### Table of Fermi velocity and shear modulus for crystals that contain nitrogen

All 6 crystals that contain nitrogen in the table were run through the unnamed plane-wave code with PBE to obtain their Fermi velocity and shear modulus.

| crystal | structure | mean Fermi velocity (×10⁵ m/s) | shear modulus (GPa) |
|---|---|---|---|
| Y2CN | R-3m | 3.7 | 73.2 |
| CrN | rock salt | 2.1 | 101.9 |
| HfVN2 | P-6m2 | 3.2 | 139.3 |
| ZrTaN2 | P-6m2 | 4.4 | 163.6 |
| Hf2CN | P4/mmm | 8.9 | 192.2 |
| ZrN | rock salt | 10.0 | 151.0 |

Hf2CN has the highest shear modulus of the set, 192.2 GPa, while the lowest shear modulus is that of Y2CN, 73.2 GPa. As a rule, though with exceptions, the shear modulus is higher in crystals whose Fermi velocity is higher. Compared with CrN, Y2CN has a higher Fermi velocity, 3.7 ×10⁵ m/s against 2.1 ×10⁵ m/s, and nevertheless a lower shear modulus, 73.2 GPa against 101.9 GPa.